## Computed formation energy, volume per atom and band gap of crystals that contain sulfur

For 10 crystals that contain sulfur, the table gives the formation energy, volume per atom and band gap, as calculated with r2SCAN in the unnamed code.

\begin{tabular}{lrrrr}
\hline
crystal & structure & formation energy (eV/atom) & volume per atom (Å³) & band gap (eV) \\
\hline
SnSO5 & Pnma & -1.4047 & 15.1 & 1.5 \\
Al2GaAg3S6 & P31m & -0.7413 & 18.5 & 1.9 \\
AlAuS2 & P6\_3/mmc & -0.8784 & 19.4 & 2.0 \\
Zr4Se3S & Pm-3m & -1.2500 & 19.9 & 0.0 \\
ZnCdGeS4 & Imma & -0.5259 & 20.3 & 0.4 \\
Mg3ZnS4 & P-43m & -1.4865 & 21.9 & 3.6 \\
BaCaSO & Cmcm & -2.5383 & 23.6 & 2.6 \\
MgZn3Sb2S & P4/mmm & -0.0108 & 24.0 & 0.0 \\
Sn3PbSeS3 & P4/mmm & -0.4538 & 25.8 & 0.0 \\
Mg5TeSe3S & Imm2 & -1.4046 & 26.9 & 2.4 \\
\hline
\end{tabular}

Crystals with a larger band gap mostly have a lower formation energy. Counterexample: Al2GaAg3S6 and Zr4Se3S. Band gap: 1.9 eV and 0.0 eV. Formation energy: −0.7413 eV/atom and −1.2500 eV/atom. So Al2GaAg3S6 has the larger band gap and yet the higher formation energy.